Calculations with CP2K at the LDA level have now been completed for 8 crystals that contain magnesium, and the table gives their effective electron mass, band gap and effective hole mass. These results rest on structures relaxed earlier with HSE06. The column of mean atomic masses follows from each formula and needs no calculation.

| crystal | electron mass (mₑ) | mean atomic mass (u) | band gap (eV) | hole mass (mₑ) |
|---|---|---|---|---|
| Mg2CdSeS2 (Cmc2_1) | 0.187 | 50.69 | 2.0 | 0.5 |
| Mg3ZnC4N8 (R-3m) | 0.617 | 18.65 | 2.4 | 0.9 |
| MgSiSbAs (I2_12_12_1) | 0.107 | 62.27 | 0.7 | 0.2 |
| MgSiSb2 (I-42d) | 0.079 | 73.98 | 0.9 | 0.1 |
| MgSiSbAs (P-4) | 0.134 | 62.27 | 1.1 | 0.2 |
| MgHgTe2 (I-42d) | 0.063 | 120.02 | 0.7 | 0.2 |
| MgZn3C4N8 (R-3m) | 0.610 | 23.78 | 2.0 | 0.7 |
| MgSiAs2 (I-42d) | 0.340 | 50.56 | 1.4 | 0.2 |

- The largest effective electron mass in the table belongs to Mg3ZnC4N8, at 0.617 mₑ, and the smallest to MgHgTe2, at 0.063 mₑ.
- As a rule, a larger effective electron mass goes along with a lower mean atomic mass in this table.
- The 3 crystals that contain antimony have a mean effective electron mass of 0.107 mₑ, and the others one of 0.363 mₑ.